### Calculated mean nearest-neighbour distance and surface energy for films that contain zinc

We calculated the mean nearest-neighbour distance and surface energy of 6 films that contain zinc with PET-OMAD-S. The calculations were run in UPET, and the results are collected in the table below.

```
crystal          crystal structure    film  mean nearest-neighbour distance (Å)  surface energy (J/m²)
ZnGeN2(100)                 Pna2_1  13.6 Å                               1.8612                    1.7
ZnO(10-10)                wurtzite   8.5 Å                               1.8997                    1.0
Zn2CdSeS2(100)                Imm2   5.9 Å                               2.3447                    0.5
Zn4CdSe5(11-20)                R3m   4.0 Å                               2.3862                    0.3
ZnHgSe2(11-20)                P3m1   6.2 Å                               2.4484                    0.2
CaZnCd(010)                   Ima2   4.0 Å                               2.7248                    0.8
```

The highest surface energy in the table belongs to ZnGeN2(100) (1.7 J/m²). The lowest surface energy belongs to ZnHgSe2(11-20) (0.2 J/m²). The mean nearest-neighbour distance and the surface energy tend to run in opposite directions here. Where the mean nearest-neighbour distance is larger, the surface energy is mostly lower. CaZnCd(010) and Zn4CdSe5(11-20) show an exception. The mean nearest-neighbour distance is larger for CaZnCd(010) (2.7248 Å, against 2.3862 Å for Zn4CdSe5(11-20)), yet the surface energy of CaZnCd(010) is higher: 0.8 J/m² against 0.3 J/m². For the 3 crystals that contain selenium, the mean surface energy comes to 0.3 J/m². The remaining crystals give a mean of 1.2 J/m².